**Properties of point defects in crystals that contain zinc: density of states near the Fermi level, distance to the site's neighbours and change in volume per atom**

Listed here are density of states near the Fermi level, distance to the site's neighbours and change in volume per atom for 8 point defects in crystals that contain zinc. The values were obtained from calculations with PBEsol in VASP 6.6.1.

```
crystal      crystal structure                      defect  DOS within 0.4 eV of the Fermi level (states/eV per atom)  mean distance to neighbours (Å)  change in volume (%)
MnZn                 CsCl type                    6.25% Ga                                                       0.60                           2.5326                −0.237
ZnSiSb2                    R3m  Sn-doped, cell of 52 atoms                                                       0.22                           2.8638                 0.911
Rb2Zn3GeAs4               C222                       25% S                                                       0.16                           2.5025                 0.298
LaZnHg2                Heusler  In-doped, cell of 32 atoms                                                       0.42                           3.1746                 0.958
TiZn3               Cu3Au type                      25% Zr                                                       0.69                           2.7954                 3.144
MgZn2                 P6_3/mmc  In-doped, cell of 36 atoms                                                       0.27                           3.0730                 0.825
Li6ZnCd                   R-3m  Au-doped, cell of 32 atoms                                                       0.40                           2.8906                −1.917
HfZn2              cubic Laves  Zr-doped, cell of 24 atoms                                                       0.91                           3.0400                 0.288
```

No consistent tendency links the distance to the site's neighbours to the change in volume per atom among the listed crystals. The largest change in volume per atom in the table is found for TiZn3 with 25% Zr (3.144 %), the smallest for Au-doped Li6ZnCd (−1.917 %).